For this report, 9 bismuth-doped crystals were studied. Their maximum gap near the Fermi level, change in volume per atom and substitution energy, as calculated with PBE in VASP, are shown in the table.

```json
[
  {"crystal": "ZrSi2Ge3N8", "crystal structure": "Imm2", "defect": "Bi-doped, cell of 28 atoms", "max. gap near the Fermi level (eV)": 0.5, "change in volume (%)": 5.2, "substitution energy (eV)": 4.296},
  {"crystal": "S", "crystal structure": "P3_221", "defect": "Bi-doped, cell of 27 atoms", "max. gap near the Fermi level (eV)": 0.8, "change in volume (%)": 1.9, "substitution energy (eV)": 0.444},
  {"crystal": "TiGeO4", "crystal structure": "Pnc2", "defect": "Bi-doped, cell of 24 atoms", "max. gap near the Fermi level (eV)": 1.0, "change in volume (%)": 5.7, "substitution energy (eV)": 7.391},
  {"crystal": "Ba2SrTi3O9", "crystal structure": "P3m1", "defect": "Bi-doped, cell of 30 atoms", "max. gap near the Fermi level (eV)": 1.6, "change in volume (%)": 5.1, "substitution energy (eV)": 7.549},
  {"crystal": "MgTe", "crystal structure": "Cmc2_1", "defect": "Bi-doped, +1.5% biaxial strain in the (10-10) plane, cell of 32 atoms", "max. gap near the Fermi level (eV)": 1.4, "change in volume (%)": -0.2, "substitution energy (eV)": 2.600},
  {"crystal": "TiSnPb2O6", "crystal structure": "P4mm", "defect": "Bi-doped, cell of 40 atoms", "max. gap near the Fermi level (eV)": 1.5, "change in volume (%)": 2.2, "substitution energy (eV)": 2.252},
  {"crystal": "SiSn3O8", "crystal structure": "Cmmm", "defect": "Bi-doped, cell of 24 atoms", "max. gap near the Fermi level (eV)": 0.6, "change in volume (%)": 3.5, "substitution energy (eV)": 2.773},
  {"crystal": "SiGeSnN4", "crystal structure": "Pm", "defect": "Bi-doped, cell of 28 atoms", "max. gap near the Fermi level (eV)": 0.5, "change in volume (%)": 3.1, "substitution energy (eV)": 3.967},
  {"crystal": "SiGeSn2O8", "crystal structure": "Pmmm", "defect": "Bi-doped, cell of 48 atoms", "max. gap near the Fermi level (eV)": 0.7, "change in volume (%)": 1.9, "substitution energy (eV)": 3.068}
]
```

For the crystals that contain silicon, 4 in total, the mean maximum gap near the Fermi level is 0.6 eV. For the rest it is 1.3 eV. In this table, there is no clear relation between the maximum gap near the Fermi level and the change in volume per atom. Each defect is treated as neutral, and its energy is calculated for atoms exchanged with the pure elements.